Below, 16 crystals that contain indium with their longitudinal speed of sound, Debye temperature and elastic constant C33, each value calculated at the PBEsol level in VASP.

| crystal | longitudinal speed of sound (km/s) | elastic Debye temperature (K) | C33 (GPa) |
|---|---|---|---|
| GaInAg2Se4 (I-4) | 3.703 | 190.9 | 68 |
| In2SbP (R-3m) | 3.790 | 212.1 | 94 |
| In6Sb3As2P (P3m1) | 3.821 | 218.7 | 93 |
| AlIn2Sb2As (P3m1) | 3.965 | 227.4 | 93 |
| AlIn3SbAs3 (P3m1) | 4.068 | 236.4 | 108 |
| Ga5InSb6 (P3m1) | 3.935 | 238.2 | 108 |
| AlInSbAs (P3m1) | 4.268 | 251.2 | 111 |
| In2NiCu2Au (P3m1) | 4.114 | 257.4 | 237 |
| GaInAs2 (P-4m2) | 4.349 | 272.2 | 93 |
| In4AsP3 (I-42m) | 4.580 | 278.3 | 90 |
| Al3In2As2P3 (R3m) | 5.555 | 355.0 | 138 |
| AlInS3 (R3c) | 5.848 | 383.8 | 137 |
| Al3InP4 (I-42m) | 6.687 | 440.2 | 118 |
| InBAsN (P3m1) | 5.871 | 443.6 | 316 |
| GaInO3 (R3c) | 6.278 | 490.1 | 235 |
| InB2PN2 (I-4m2) | 8.255 | 722.8 | 381 |

Crystals with a higher Debye temperature tend to have a higher elastic constant C33 as well, though not without exceptions. The tendency breaks for In4AsP3 and AlIn3SbAs3. Although the Debye temperature of In4AsP3 (278.3 K) is higher than that of AlIn3SbAs3 (236.4 K), the elastic constant C33 of In4AsP3 (90 GPa) is lower than that of AlIn3SbAs3 (108 GPa). With Debye temperature at 440.2 K and 443.6 K, Al3InP4 and InBAsN are almost equal there, yet their elastic constant C33 differs: 118 GPa against 316 GPa.